# The band gaps of crystals of space group I-42d as calculated

Calculations with LDA in Quantum ESPRESSO supply the band gaps of 12 crystals of space group I-42d, and the table collects the results. It should be kept in mind that the geometries come from a prior relaxation with r2SCAN. The mean atomic mass requires no calculation of the crystal at all, since it follows from the formula.

| crystal | band gap (eV) | mean atomic mass (u) |
|---|---|---|
| LiInS2 | 2.000 | 46.47 |
| ZnGeP2 | 1.086 | 49.99 |
| CdSiP2 | 1.237 | 50.61 |
| SiSnP2 | 0.000 | 52.19 |
| CuBSe2 | 1.380 | 58.07 |
| AlCuSe2 | 0.833 | 62.12 |
| MgHgS2 | 1.059 | 72.25 |
| GaCuSe2 | 0.000 | 72.80 |
| MgHgSe2 | 0.554 | 95.71 |
| In2SbAs | 0.000 | 106.58 |
| ZnSnSb2 | 0.000 | 106.90 |
| MgHgTe2 | 0.600 | 120.02 |

If we order the crystals by band gap, we see that those with a larger band gap mostly have a lower mean atomic mass, though not in every case. Compare MgHgTe2 with SiSnP2: MgHgTe2 has the larger band gap, 0.600 eV against 0.000 eV, while its mean atomic mass of 120.02 u is higher than the 52.19 u of SiSnP2. No simple group trend appears in MgHgS2 1.059 eV, MgHgSe2 0.554 eV, MgHgTe2 0.600 eV: as one element moves down its group, the band gap goes up at some steps and down at others.